# Data memo: mean nearest-neighbour distance and band gap of sheets that contain antimony

Scope: 19 sheets that contain antimony. Quantities: mean nearest-neighbour distance and band gap. Method: PBEsol, run in VASP 6.6.1.

\begin{tabular}{lrr}
\hline
crystal & mean nearest-neighbour distance (Å) & band gap (eV) \\
\hline
Cd2SbPO6 & 1.8603 & 0.426 \\
VSbC2 & 1.9917 & 0.611 \\
Sb4SeS5 & 2.5139 & 1.162 \\
TaSbSe4 & 2.6107 & 0.000 \\
Ta2BiSbSe8 & 2.6189 & 0.000 \\
BiSb3S6 & 2.6519 & 0.645 \\
Sb2As2Te3S3 & 2.6648 & 0.230 \\
InBi2SbS6 & 2.6659 & 0.950 \\
InSb3Se3S3 & 2.6902 & 0.651 \\
YSnSbS4 & 2.7235 & 0.933 \\
GaSbTeSe2 & 2.7501 & 0.000 \\
Sc2Sb2Te5S & 2.7619 & 0.816 \\
Ga2InSb3Te3Se6 & 2.7633 & 0.233 \\
Sc3Sb3Te6Se2S & 2.8274 & 0.763 \\
GeSnSb4Te4Se4 & 2.8542 & 0.179 \\
GaBiSb6Te8Se4 & 2.8728 & 0.344 \\
ScSbI6 & 2.8829 & 2.209 \\
BiSb3Te4S2 & 2.9207 & 0.709 \\
SbTe2 & 2.9750 & 0.000 \\
\hline
\end{tabular}

Averaged over the 3 crystals that contain scandium, the band gap is 1.263 eV. Over the remaining crystals it is 0.442 eV. No clear relation between the band gap and the mean nearest-neighbour distance is apparent in these data.